### Computed Poisson's ratio, transverse speed of sound, maximum zone-centre phonon frequency without LO shift and c-axis Drude plasma energy for a set of crystals that contain tungsten

For each of 11 crystals that contain tungsten, the table gives the Poisson's ratio, transverse speed of sound, maximum zone-centre phonon frequency without LO shift and c-axis Drude plasma energy as calculated with PBEsol in GPAW 26.7.0.

| crystal | Poisson's ratio | transverse speed of sound (km/s) | max. phonon at Γ, no LO shift (cm⁻¹) | c-axis Drude plasma energy (eV) |
|---|---|---|---|---|
| Ta2CuW (P4/mmm) | 0.3550 | 2.11 | 195.2 | 5.426 |
| Ta2PtW (P4/mmm) | 0.3524 | 2.15 | 190.0 | 5.129 |
| Ta2RuW (P4/mmm) | 0.3227 | 2.55 | 208.4 | 4.014 |
| Al2PtW (P4/mmm) | 0.3154 | 2.63 | 377.9 | 7.060 |
| WGe (WC type) | 0.2872 | 2.80 | 286.8 | 4.552 |
| NbWSiC (P3m1) | 0.3268 | 3.14 | 647.6 | 4.139 |
| WN (WC type) | 0.3034 | 3.36 | 488.0 | 8.997 |
| WP (WC type) | 0.2552 | 3.49 | 406.9 | 6.675 |
| TaW2C3 (P-6m2) | 0.2364 | 3.95 | 725.6 | 2.152 |
| WMoSiC (P3m1) | 0.2515 | 3.99 | 618.3 | 4.719 |
| NbWSi3Ge (P4mm) | 0.1826 | 4.36 | 407.1 | 2.083 |

The table shows a broad positive relation between maximum zone-centre phonon frequency without LO shift and transverse speed of sound: a higher maximum zone-centre phonon frequency without LO shift usually accompanies a higher transverse speed of sound. The trend does not hold for NbWSiC relative to NbWSi3Ge: maximum zone-centre phonon frequency without LO shift 647.6 cm⁻¹ against 407.1 cm⁻¹, transverse speed of sound 3.14 km/s against 4.36 km/s. The crystal with the higher maximum zone-centre phonon frequency without LO shift thus has the lower transverse speed of sound. Averaged over the 3 crystals that contain carbon, the maximum zone-centre phonon frequency without LO shift is 663.8 cm⁻¹. The average over the others is 320.0 cm⁻¹. The maximum zone-centre phonon frequency without LO shift is highest for TaW2C3 and lowest for Ta2PtW, at 725.6 cm⁻¹ and 190.0 cm⁻¹ respectively.